# A table of change in volume per atom and distance to the site's neighbours for point defects in crystals that contain arsenic

Here are 9 point defects in crystals that contain arsenic, each with its change in volume per atom and distance to the site's neighbours as calculated with MACE-MPA-0 in MACE.

```
crystal      crystal structure                      defect  change in volume (%)  mean distance to neighbours (Å)
Ga2SbAs                    R3m                    6.25% Si                -0.256                             2.55
AlIn4As2P3                 R3m  Se-doped, cell of 30 atoms                 0.789                             2.77
ZnGeAs2                  I-42d  Sn-doped, cell of 32 atoms                 1.304                             2.61
Al5InAs6                 P-3m1   P-doped, cell of 36 atoms                -0.789                             2.57
GaIn2Sb2As                P3m1                    8.33% Pb                 0.763                             2.94
Al2AsP                   P-4m2  Cd-doped, cell of 32 atoms                 1.997                             2.61
Al2Ga3As5                  R3m                      20% Sn                 3.979                             2.67
Al3Ga2As3P2                 Cm                    16.7% Si                -1.599                             2.37
Al3SbAsP                  P3m1                    8.33% Si                -0.849                             2.50
```

By distance to the site's neighbours, GaIn2Sb2As with 8.33% Pb comes out on top with 2.94 Å and Al3Ga2As3P2 with 16.7% Si at the bottom with 2.37 Å. On the whole, the distance to the site's neighbours and the change in volume per atom rise together, though not in every case. GaIn2Sb2As with 8.33% Pb and Cd-doped Al2AsP are an exception. GaIn2Sb2As with 8.33% Pb has a larger distance to the site's neighbours than Cd-doped Al2AsP (2.94 Å and 2.61 Å), but a smaller change in volume per atom (0.763 % and 1.997 %). The mean distance to the site's neighbours is 2.76 Å among the 3 crystals that contain indium and 2.55 Å among the others.